Table of elastic constant C33, formation energy and bulk modulus for crystals of space group P-62m

For 15 crystals of space group P-62m, the elastic constant C33, formation energy and bulk modulus were calculated with r2SCAN in the unnamed code. The results are listed in the table below.

```
crystal,C33 (GPa),formation energy (eV/atom),bulk modulus (GPa)
ThRb2F6,125,-3.8801,47
Zr12MnNiTe4,184,-0.5955,120
ThNa2F6,159,-3.8355,60
BaCl2,53,-2.9461,37
TaC,583,-0.2307,273
Fe6Ge2B,253,-0.1043,179
Fe6Ge2C,277,0.0757,190
Ta2VN3,700,-1.3071,325
ThK2F6,136,-3.8950,50
TaW2N3,781,-0.5523,386
ThCs2F6,117,-3.8700,45
TaMo2N3,788,-0.7171,362
Mg3ZnIn2,93,-0.0406,47
TaN,697,-1.3547,327
Ta2WN3,642,-0.9982,335
```

TaW2N3 has the highest bulk modulus in the table (386 GPa). The lowest bulk modulus is found for BaCl2 (37 GPa). As a rule, a higher bulk modulus goes with a higher elastic constant C33, though not in every case.

Compare Ta2WN3 (bulk modulus 335 GPa, elastic constant C33 642 GPa) with Ta2VN3 (bulk modulus 325 GPa, elastic constant C33 700 GPa). The bulk modulus is higher for Ta2WN3, but the elastic constant C33 is lower, contrary to the tendency. Of the crystals in the table, 6 contain tantalum. Their mean bulk modulus is 335 GPa, against 86 GPa for the remaining crystals.